The table below lists the mean nearest-neighbour distance and bulk modulus of 8 crystals of two elements, all calculated with PET-OMat-S in UPET 0.3.1.

```json
[
  {"crystal": "Ru2P", "structure": "antifluorite", "mean nearest-neighbour distance (Å)": 2.40, "bulk modulus (GPa)": 232.38},
  {"crystal": "Ni3Ru", "structure": "Pmmn", "mean nearest-neighbour distance (Å)": 2.53, "bulk modulus (GPa)": 187.79},
  {"crystal": "FeCo3", "structure": "Cu3Au type", "mean nearest-neighbour distance (Å)": 2.50, "bulk modulus (GPa)": 182.76},
  {"crystal": "NbCo", "structure": "CsCl type", "mean nearest-neighbour distance (Å)": 2.68, "bulk modulus (GPa)": 176.89},
  {"crystal": "Co7Rh", "structure": "Fmmm", "mean nearest-neighbour distance (Å)": 2.47, "bulk modulus (GPa)": 163.48},
  {"crystal": "MgF2", "structure": "P6_3/mmc", "mean nearest-neighbour distance (Å)": 1.94, "bulk modulus (GPa)": 72.81},
  {"crystal": "Si4Sn", "structure": "C2/m", "mean nearest-neighbour distance (Å)": 2.40, "bulk modulus (GPa)": 72.55},
  {"crystal": "GeS", "structure": "rock salt", "mean nearest-neighbour distance (Å)": 2.72, "bulk modulus (GPa)": 63.70}
]
```

I don't see any clear relation between mean nearest-neighbour distance and bulk modulus in this table. The largest mean nearest-neighbour distance belongs to GeS (2.72 Å), the smallest to MgF2 (1.94 Å).